# Table of density of states near the Fermi level and defect formation energy: point defects in crystals that contain ruthenium

We calculated the density of states near the Fermi level and defect formation energy of 12 point defects in crystals that contain ruthenium with PBEsol, using SIESTA 5.4.2. The results are collected in the table.

| crystal | crystal structure | defect | DOS within 0.4 eV of the Fermi level (states/eV per atom) | defect formation energy (eV) |
|---|---|---|---|---|
| RuO2 | P4_2/mnm | O interstitial, cell of 25 atoms | 0.62 | 4.60 |
| Al4CoNiRu2 | R-3m | Co-on-Al antisite (8-fold site), cell of 32 atoms | 0.42 | 2.09 |
| RuPbO4 | P-42_1m | Pb-on-Ru antisite, cell of 24 atoms | 0.40 | 2.00 |
| Al2CuRu | Cmmm | Al-on-Ru antisite (next to 8 Al, 3 Cu and 3 Ru), cell of 32 atoms | 0.30 | 1.76 |
| AlRu | R-3m | Ru vacancy, −1.5% biaxial strain in the (111) plane, cell of 31 atoms | 0.70 | 1.66 |
| HgRu2Si | P4/mmm | Ru vacancy, cell of 31 atoms | 0.84 | 1.00 |
| Al3CuRu2 | P4/mmm | Al-on-Cu antisite, cell of 24 atoms | 0.37 | 0.41 |
| NiRuSi | Pm | Si-on-Ru antisite (site 1 of 4), cell of 24 atoms | 0.61 | 0.29 |
| LiIn2Ru | Heusler | Ru vacancy, cell of 31 atoms | 0.44 | -0.21 |
| ScRu | R-3m | Sc-on-Ru antisite, +2% biaxial strain in the (111) plane, cell of 32 atoms | 0.69 | -0.72 |
| Al2Ru | P4/mmm | Ru interstitial, cell of 25 atoms | 0.40 | -0.73 |
| TiNbRuMo | F-43m | Ti-on-Mo antisite, cell of 32 atoms | 0.73 | -0.79 |

The defect formation energy ranges from -0.79 eV for the Ti-on-Mo antisite in TiNbRuMo to 4.60 eV for the O interstitial in RuO2. For this set of crystals, the density of states near the Fermi level and the defect formation energy appear to vary independently of each other. We treat the defects as neutral, and the energies given are for exchange of atoms with the pure elements.